Below are the change in volume per atom and substitution energy for 11 point defects in crystals that contain nitrogen. All values were calculated with PET-OMat-S using UPET.

<table>
<tr><th>crystal</th><th>crystal structure</th><th>defect</th><th>change in volume (%)</th><th>substitution energy (eV)</th></tr>
<tr><td>BC2N</td><td>Pmm2</td><td>S-doped, cell of 32 atoms</td><td>5.110</td><td>9.4</td></tr>
<tr><td>HfTi3CN3</td><td>R3m</td><td>Bi-doped, cell of 32 atoms</td><td>2.620</td><td>7.9</td></tr>
<tr><td>LaTaN2O</td><td>Fmmm</td><td>Si-doped, cell of 30 atoms</td><td>4.529</td><td>5.6</td></tr>
<tr><td>Si2GeN4</td><td>Pm</td><td>Fe-doped, cell of 28 atoms</td><td>1.383</td><td>4.9</td></tr>
<tr><td>Y2C3N6</td><td>C2/m</td><td>Se-doped, cell of 33 atoms</td><td>4.952</td><td>3.7</td></tr>
<tr><td>Al3Ga3In2N8</td><td>Pm</td><td>Ge-doped, cell of 32 atoms</td><td>0.499</td><td>3.0</td></tr>
<tr><td>CuPN2</td><td>I-42d</td><td>Co-doped, cell of 32 atoms</td><td>1.404</td><td>2.3</td></tr>
<tr><td>ZrTiN2</td><td>R-3m</td><td>Nb-doped, cell of 28 atoms</td><td>-0.709</td><td>1.4</td></tr>
<tr><td>Ga4PN3</td><td>P3m1</td><td>Cd-doped, cell of 32 atoms</td><td>2.020</td><td>1.3</td></tr>
<tr><td>CrW2MoN4</td><td>P-3m1</td><td>Ni-doped, cell of 32 atoms</td><td>0.416</td><td>1.1</td></tr>
<tr><td>Sc3In2N5</td><td>R-3m</td><td>Si-doped, cell of 30 atoms</td><td>-3.028</td><td>-0.5</td></tr>
</table>

On the whole, the change in volume per atom is larger where the substitution energy is higher. Against this tendency, Ge-doped Al3Ga3In2N8 has a higher substitution energy than Cd-doped Ga4PN3 (3.0 eV against 1.3 eV) and still a smaller change in volume per atom (0.499 % against 2.020 %). Of all the crystals listed, S-doped BC2N has the highest substitution energy (9.4 eV) and Si-doped Sc3In2N5 the lowest (-0.5 eV).